We calculated the Young's modulus, bulk modulus, band gap and effective electron mass for 7 crystals that contain fluorine with PBEsol in the unnamed plane-wave code, and the results are listed below.

| crystal | structure | Young's modulus (GPa) | bulk modulus (GPa) | band gap (eV) | electron mass (mₑ) |
|---|---|---|---|---|---|
| Rb2KF3 | C2/c | 39.5 | 29.93 | 5.76 | 0.487 |
| Rb5KF6 | C2/m | 38.3 | 29.45 | 5.69 | 0.476 |
| Ba4Cl5F3 | Pm | 31.6 | 37.98 | 5.12 | 0.878 |
| Ca4Cl5F3 | Pm | 35.7 | 32.48 | 4.76 | 0.979 |
| HfNF | half-Heusler | 223.1 | 224.81 | 3.85 | 1.068 |
| BaInBO3F2 | P-62c | 79.7 | 68.44 | 3.74 | 0.494 |
| Ca2CdSe2F2 | P-4m2 | 75.6 | 60.74 | 1.96 | 0.262 |

Crystals with a higher bulk modulus mostly have a smaller band gap. Here is one case that does not fit: the bulk modulus is 224.81 GPa for HfNF and 60.74 GPa for Ca2CdSe2F2, while the band gap is 3.85 eV for HfNF and 1.96 eV for Ca2CdSe2F2, so HfNF has the larger band gap of the two.